For each of 11 aluminium vacancies, the file records the outward shift of the neighbours, maximum shift of a host atom and defect formation energy as calculated with PBEsol using GPAW.

```
crystal    crystal structure                                                                                       defect  mean outward shift of neighbours (Å)  max. shift of a host atom (Å)  defect formation energy (eV)
NaAlSi2O6               C2/c                                                                 Al vacancy, cell of 39 atoms                                  0.17                            0.3                          13.4
Al2AsP                   R3m  Al vacancy (next to 1 As and 3 P), −1% biaxial strain in the (0001) plane, cell of 27 atoms                                 -0.18                            0.4                           4.8
Al4As3P                 Amm2                                          Al vacancy (next to 3 As and 1 P), cell of 31 atoms                                 -0.16                            0.3                           4.2
Al2CdSe4                 I-4                                                   Al vacancy (site 1 of 2), cell of 34 atoms                                 -0.51                            0.9                           4.1
AlAs                  Cmc2_1                        Al vacancy, −1% biaxial strain in the (10-10) plane, cell of 31 atoms                                 -0.28                            0.3                           4.0
Al2GaAs3                Imm2                                                                 Al vacancy, cell of 29 atoms                                 -0.26                            0.3                           3.9
Ti4AlInC2              P-6m2                       Al vacancy, −1.5% biaxial strain in the (0001) plane, cell of 31 atoms                                  0.00                            0.0                           3.1
Al2CuS4                    –                                            Al vacancy (4-fold site), sheet, cell of 27 atoms                                 -0.16                            0.3                           2.8
TaNbAl6                 C2/m                                   Al vacancy (next to 8 Al, 3 Nb and 1 Ta), cell of 23 atoms                                 -0.05                            0.1                           2.8
BaAlGe                 P-6m2                                                                 Al vacancy, cell of 23 atoms                                 -0.10                            0.1                           1.1
Al3Ag                   Cmmm                                        Al vacancy (next to 2 Ag and 10 Al), cell of 31 atoms                                 -0.05                            0.1                           0.7
```

Crystals with a larger outward shift of the neighbours generally have a smaller maximum shift of a host atom, although the pattern is not without exceptions. The trend does not hold for the Al vacancy in NaAlSi2O6 and the Al vacancy in BaAlGe. Although the Al vacancy in NaAlSi2O6 has the larger outward shift of the neighbours of the two (0.17 Å versus -0.10 Å), its maximum shift of a host atom of 0.3 Å is larger than that of the Al vacancy in BaAlGe (0.1 Å).

All defects are neutral, and their energies refer to atoms exchanged with the pure elements.